The following table gives band gaps for 11 crystals of space group Pmn2_1. These are calculated values, obtained with the unnamed plane-wave code at the HSE06 level. Structural relaxation was carried out separately, with PBEsol, prior to these calculations. The mean atomic mass is not a calculated result: it follows directly from the chemical formula.

```
crystal	mean atomic mass (u)	band gap (eV)
YTaO4	55.6	5.951
CsRbPb2Cl6	84.5	4.194
CsRbPb2Br6	111.2	3.649
MgZnO2	30.4	3.489
BaCaH4	30.2	3.230
GaInS2	62.2	2.198
HfWO5	63.2	2.141
MgSnO2	43.8	1.692
FeRuCS	50.2	0.000
FeSbTeC	79.3	0.000
FeRuTeC	74.1	0.000
```

Averaged over the 3 crystals that contain iron, the band gap is 0.000 eV. For the others the mean is 3.318 eV. Comparing band gap with mean atomic mass across the table shows no obvious pattern.